The substitution energy, maximum gap near the Fermi level and change in volume per atom given below for 14 point defects in crystals that contain phosphorus come from calculations with PBEsol in GPAW 26.7.0.

```json
[
  {"crystal": "Al3In2As3P2", "crystal structure": "R3m", "defect": "S-doped, cell of 30 atoms", "substitution energy (eV)": 0.227, "max. gap near the Fermi level (eV)": 0.306, "change in volume (%)": 0.10},
  {"crystal": "AlP", "crystal structure": "zinc blende", "defect": "Mg-doped, cell of 32 atoms", "substitution energy (eV)": 1.259, "max. gap near the Fermi level (eV)": 1.446, "change in volume (%)": 1.00},
  {"crystal": "ZnCdGe2P4", "crystal structure": "I-4", "defect": "Au-doped, cell of 32 atoms", "substitution energy (eV)": 0.581, "max. gap near the Fermi level (eV)": 0.822, "change in volume (%)": -0.94},
  {"crystal": "AlGa4P5", "crystal structure": "R3m", "defect": "As-doped, cell of 30 atoms", "substitution energy (eV)": 0.294, "max. gap near the Fermi level (eV)": 1.502, "change in volume (%)": 0.77},
  {"crystal": "B6AsP5", "crystal structure": "Cm", "defect": "Se-doped, cell of 24 atoms", "substitution energy (eV)": 2.193, "max. gap near the Fermi level (eV)": 0.815, "change in volume (%)": 1.44},
  {"crystal": "Al2InAsP2", "crystal structure": "P3m1", "defect": "Se-doped, cell of 24 atoms", "substitution energy (eV)": 0.397, "max. gap near the Fermi level (eV)": 1.075, "change in volume (%)": 0.94},
  {"crystal": "Al2AsP", "crystal structure": "R3m", "defect": "Mg-doped, cell of 28 atoms", "substitution energy (eV)": 1.063, "max. gap near the Fermi level (eV)": 1.162, "change in volume (%)": 0.94},
  {"crystal": "Sr3P4", "crystal structure": "Fdd2", "defect": "Se-doped, cell of 28 atoms", "substitution energy (eV)": 0.173, "max. gap near the Fermi level (eV)": 0.343, "change in volume (%)": 1.06},
  {"crystal": "Al2InP3", "crystal structure": "P3m1", "defect": "Sn-doped, cell of 24 atoms", "substitution energy (eV)": 1.728, "max. gap near the Fermi level (eV)": 0.776, "change in volume (%)": 1.76},
  {"crystal": "BPO4", "crystal structure": "I-4", "defect": "Si-doped, cell of 30 atoms", "substitution energy (eV)": 1.423, "max. gap near the Fermi level (eV)": 6.941, "change in volume (%)": 2.69},
  {"crystal": "MgGeP2", "crystal structure": "I-42d", "defect": "Bi-doped, cell of 32 atoms", "substitution energy (eV)": 1.598, "max. gap near the Fermi level (eV)": 0.530, "change in volume (%)": 2.64},
  {"crystal": "BeGeP2", "crystal structure": "I-42d", "defect": "Al-doped, cell of 32 atoms", "substitution energy (eV)": 0.588, "max. gap near the Fermi level (eV)": 0.799, "change in volume (%)": 1.80},
  {"crystal": "PH4F", "crystal structure": "P6_3mc", "defect": "Se-doped, cell of 36 atoms", "substitution energy (eV)": 4.905, "max. gap near the Fermi level (eV)": 4.008, "change in volume (%)": 7.58},
  {"crystal": "CdGeP2", "crystal structure": "I-42d", "defect": "In-doped, cell of 32 atoms", "substitution energy (eV)": 0.611, "max. gap near the Fermi level (eV)": 0.644, "change in volume (%)": 1.12}
]
```

There is a general tendency for the change in volume per atom to be larger where the substitution energy is higher. Au-doped ZnCdGe2P4 and Se-doped Sr3P4 run against this tendency. Although the substitution energy of Au-doped ZnCdGe2P4 is higher, 0.581 eV as against 0.173 eV, its change in volume per atom (-0.94 %) is smaller than that of Se-doped Sr3P4 (1.06 %). Se-doped PH4F stands out with the largest change in volume per atom, 7.58 %, whereas the smallest value, -0.94 %, is found for Au-doped ZnCdGe2P4.